## Density, bulk modulus and elastic constant C13 for a set of crystals of space group P3m1

The table lists density, bulk modulus and elastic constant C13 for 10 crystals of space group P3m1. All values were obtained from MACE-MPA-0+D3(BJ) calculations in MACE.

```
crystal       density (g/cm³)  bulk modulus (GPa)  C13 (GPa)
Al8Te3Se3S2             3.586               28.80       17.2
GaTlSeS                 6.090               29.46       11.3
BiSbTe2                 7.319               40.18       32.4
Mg2Hg4Te3Se3            6.465               40.89       28.4
BiPTe2                  7.281               43.67       36.0
Zr5SeS9                 4.079               45.14       15.0
Zn2TeSe                 5.475               54.41       31.5
Zn3Hg3SeS5              6.223               60.91       44.5
Ga4SbAs2P               5.100               69.50       41.5
Zn5HgS6                 4.872               74.38       46.9
```

Where the bulk modulus is higher, the elastic constant C13 is usually higher too. For Zr5SeS9 and BiSbTe2, the trend is reversed: 45.14 GPa against 40.18 GPa in bulk modulus, but 15.0 GPa against 32.4 GPa in elastic constant C13, so the elastic constant C13 of Zr5SeS9 is lower. The trend is also broken by Zn2TeSe, whose bulk modulus (54.41 GPa) is higher than that of BiPTe2 (43.67 GPa) but whose elastic constant C13 (31.5 GPa) is lower than the 36.0 GPa found for BiPTe2. A mean elastic constant C13 of 41.0 GPa is found for the 3 crystals that contain zinc. The remaining crystals average 26.0 GPa. Elastic constants C13 range from 11.3 GPa for GaTlSeS to 46.9 GPa for Zn5HgS6.